The following table covers 10 crystals that contain cobalt and gives their volume per atom and maximum atomic spin moment as calculated with r2SCAN in VASP.

| crystal | volume per atom (Å³) | max. spin moment of an atom (μB) |
|---|---|---|
| YFeCo (Imma) | 16.087 | 2.640 |
| CoCu2Ag (P6/mmm) | 15.941 | 2.010 |
| CoRu4Mo3 (C2) | 14.287 | 1.653 |
| NbCo2Ir (Heusler) | 13.661 | 1.925 |
| AlCoNi (half-Heusler) | 13.594 | 1.799 |
| MgZn2CoF8 (P-1) | 11.373 | 2.768 |
| Fe4Co2SiGe (Pmn2_1) | 11.154 | 2.804 |
| Cr4CdCoO8 (F-43m) | 10.978 | 2.923 |
| Mg3CoF8 (C2/m) | 10.940 | 2.769 |
| Co3NiSi2 (Pm) | 10.492 | 1.127 |

At 2.923 μB, the maximum atomic spin moment of Cr4CdCoO8 is the largest in the set. Co3NiSi2 has the smallest, 1.127 μB. In this set the volume per atom does not follow the maximum atomic spin moment in any clear way.